### Films with (100) faces that contain selenium: ionisation energy, electron affinity and band gap

Calculations with HSE06 in VASP 6.6.1 supplied the ionisation energy, electron affinity and band gap for the 14 films with (100) faces that contain selenium listed here. The atomic positions and cell shapes come from a prior relaxation at the PBEsol level.

| crystal | crystal structure | film | ionisation energy (eV) | electron affinity (eV) | band gap (eV) |
|---|---|---|---|---|---|
| Zn2SeS(100) | Pmn2_1 | 7.8 Å | 6.7 | 3.1 | 3.6 |
| Zr5Ti5Se2O18(100) | – | 10 Å, Se at the surface | 7.7 | 4.2 | 3.5 |
| RbLiSe(100) | P4/nmm | 16.0 Å | 4.5 | 1.6 | 3.0 |
| Cd3Te2Se(100) | I-4m2 | 4.5 Å | 5.9 | 3.2 | 2.6 |
| Zn5TeSeS3(100) | Imm2 | 7.9 Å | 5.7 | 3.2 | 2.5 |
| Mg5Zn10Te9Se6(100) | – | 11 Å, Se at the surface | 6.0 | 3.5 | 2.5 |
| Be4CdSe5(100) | I-4m2 | 7.4 Å | 5.7 | 3.2 | 2.5 |
| ZrHfSe4(100) | I-4m2 | 5.3 Å | 6.4 | 4.8 | 1.6 |
| SnPb4Se5(100) | I4/mmm | 8.6 Å | 4.7 | 3.5 | 1.2 |
| Pb3TeSeS(100) | I4mm | 8.7 Å | 5.0 | 3.7 | 1.2 |
| Pb2SeS(100) | Pmn2_1 | 6.4 Å | 4.7 | 3.7 | 1.1 |
| ZrSe2(100) | P2_1/c | 12.8 Å | 6.0 | 5.0 | 1.0 |
| PdSeS(100) | Pca2_1 | 11.5 Å | 5.2 | 4.6 | 0.6 |
| OsSbSe(100) | P2_1/c | 11.7 Å | 5.1 | 4.6 | 0.5 |

Of all the entries, Zn2SeS(100) shows the largest band gap and OsSbSe(100) the smallest: 3.6 eV against 0.5 eV. Where the band gap is larger, the electron affinity is generally smaller. The tendency does not hold everywhere. For Zr5Ti5Se2O18(100), the band gap is 3.5 eV, above the 2.5 eV of Zn5TeSeS3(100), but the electron affinity of Zr5Ti5Se2O18(100), 4.2 eV, is larger than that of Zn5TeSeS3(100), 3.2 eV. Averaged over the 3 crystals that contain zinc, the band gap is 2.9 eV. For the remainder, the average is 1.7 eV.